**Results for crystals that contain tellurium: density, Poisson's ratio, longitudinal speed of sound and Young's modulus**

The following table gives 6 crystals that contain tellurium together with their density, Poisson's ratio, longitudinal speed of sound and Young's modulus, as obtained from N12 calculations run in VASP.

| crystal | structure | density (g/cm³) | Poisson's ratio | longitudinal speed of sound (km/s) | Young's modulus (GPa) |
|---|---|---|---|---|---|
| Ag2HgSnTe3S | Cc | 6.4 | 0.3470 | 3.06 | 37.6 |
| MgHgTe2 | I-42d | 5.8 | 0.3361 | 3.04 | 35.5 |
| AlAuTe2 | I-42d | 6.7 | 0.3292 | 3.48 | 55.4 |
| In3AuP2Te2 | P-4m2 | 6.2 | 0.3241 | 3.75 | 60.0 |
| In3AgP2Te2 | P-4m2 | 5.5 | 0.3219 | 3.84 | 56.7 |
| LiIn3P2Te2 | P-4m2 | 4.9 | 0.3134 | 3.64 | 46.4 |

If you sort the table by Poisson's ratio, you will find that a higher Poisson's ratio generally means a higher density. Not every pair follows this pattern. Compare Ag2HgSnTe3S and AlAuTe2: Ag2HgSnTe3S has the higher Poisson's ratio, 0.3470 to 0.3292, and still its density, 6.4 g/cm³, is lower than the 6.7 g/cm³ of AlAuTe2.